Computed density of states near the Fermi level and work function for films that contain silicon

The following table gives calculated values of density of states near the Fermi level and work function for 13 films that contain silicon. The calculations were carried out in CP2K at the PBE level. The geometries entering the calculations had been obtained earlier by relaxation with PBEsol.

<table>
<tr><th>crystal</th><th>crystal structure</th><th>film</th><th>DOS within 0.2 eV of the Fermi level (states/eV per atom)</th><th>work function (eV)</th></tr>
<tr><td>TaNiSi(110)</td><td>half-Heusler</td><td>4.0 Å</td><td>1.44</td><td>4.52</td></tr>
<tr><td>HfTiSi2(010)</td><td>P2_1/m</td><td>3.7 Å</td><td>0.70</td><td>4.24</td></tr>
<tr><td>TiSiGe(010)</td><td>P2_1/c</td><td>4.9 Å</td><td>0.64</td><td>3.78</td></tr>
<tr><td>HfTiSi4(110)</td><td>F222</td><td>8.5 Å</td><td>0.58</td><td>4.18</td></tr>
<tr><td>TiNiSi2(100)</td><td>Pmmn</td><td>7.7 Å</td><td>0.55</td><td>4.72</td></tr>
<tr><td>CoNiSiGe(001)</td><td>P2_1/m</td><td>17.6 Å</td><td>0.54</td><td>4.46</td></tr>
<tr><td>TiTaSi2Ge2(100)</td><td>C2</td><td>10.6 Å</td><td>0.49</td><td>4.45</td></tr>
<tr><td>YNiSi3(100)</td><td>Cmmm</td><td>5.8 Å</td><td>0.48</td><td>4.32</td></tr>
<tr><td>NiSi(001)</td><td>Pmmn</td><td>9.4 Å</td><td>0.45</td><td>4.66</td></tr>
<tr><td>NiPdSi2(010)</td><td>P2_1/m</td><td>6.8 Å</td><td>0.40</td><td>4.56</td></tr>
<tr><td>Co2NiSi6(10-10)</td><td>P-3m1</td><td>9.8 Å</td><td>0.38</td><td>4.92</td></tr>
<tr><td>MoSi2C3(010)</td><td>Imm2</td><td>9.6 Å</td><td>0.34</td><td>5.25</td></tr>
<tr><td>Ni2Pd4Si3(010)</td><td>Amm2</td><td>10.6 Å</td><td>0.30</td><td>4.58</td></tr>
</table>

As a rule, though not without exceptions, the crystals with a higher density of states near the Fermi level are those with a smaller work function. An exception to the trend appears when TaNiSi(110) is compared with HfTiSi4(110). The density of states near the Fermi level of TaNiSi(110), 1.44 states/eV per atom, is higher than that of HfTiSi4(110), 0.58 states/eV per atom, and still its work function is larger, 4.52 eV against 4.18 eV. A second departure from this tendency appears for TiNiSi2(100) and YNiSi3(100): although TiNiSi2(100) has the higher density of states near the Fermi level (0.55 states/eV per atom against 0.48 states/eV per atom), its work function of 4.72 eV is larger than the 4.32 eV found for YNiSi3(100). The density of states near the Fermi level spans a range from 0.30 states/eV per atom for Ni2Pd4Si3(010) up to 1.44 states/eV per atom for TaNiSi(110).